Crystals that contain germanium compared by density and volume per atom

The table lists the density and volume per atom of 12 crystals that contain germanium, all calculated with vdW-DF-cx in SIESTA.

```
crystal            structure  density (g/cm³)  volume per atom (Å³)
ZrTiGe2                 R-3m             6.31                 18.70
TaVSi2Ge2                 C2             8.17                 14.68
MoGe                   P2_13             9.06                 15.45
Ge2C                   I-4m2             5.60                 15.55
GeS2                    Pa-3             4.11                 18.41
VGe2Sn                 P-4m2             4.99                 26.18
PbGeO3      cubic perovskite             9.27                 11.74
MgGeN2                   R3m             4.18                 12.42
Ge3N4                  I-43d             5.65                 11.50
Sc2Ge2Te5               P3m1             5.68                 28.36
ZrTi3Si3Ge                Pm             5.14                 15.81
TaGe                   P2_13            12.60                 16.71
```

Sorting the crystals by density gives no recognizable pattern in the volume per atom. Density equals the mean atomic mass divided by the volume per atom. With mass in u and volume in Å³, multiplying by 1.6605 gives g/cm³. No crystal in the table exceeds the volume per atom of Sc2Ge2Te5, and none falls below that of Ge3N4.